Below are 9 crystals that contain tantalum with their static permittivity and minimum direct gap, each calculated with PBEsol using Quantum ESPRESSO 7.5.

| crystal | structure | static relative permittivity | minimum direct gap (eV) |
|---|---|---|---|
| TaCu3Te4 | P-43m | 10.8 | 1.49 |
| TaAgO3 | R-3c | 215.3 | 1.88 |
| LiTaCu2Se4 | P-42m | 6.4 | 1.93 |
| TaTl3Se4 | I-43m | 19.6 | 2.01 |
| LiTaCu2S4 | P-42m | 5.7 | 2.27 |
| NaTaO3 | Pnma | 138.6 | 2.69 |
| TaNbO5 | Pmc2_1 | 15.3 | 2.71 |
| Na3TaS4 | P-43m | 3.1 | 3.38 |
| LiTaO3 | R-3 | 19.5 | 4.48 |

The static permittivity spans from 3.1 for Na3TaS4 to 215.3 for TaAgO3. The minimum direct gap and the static permittivity do not show any clear connection across these crystals. The minimum direct gap of NaTaO3 (2.69 eV) is close to that of TaNbO5 (2.71 eV), yet their static permittivity differs clearly, at 138.6 and 15.3.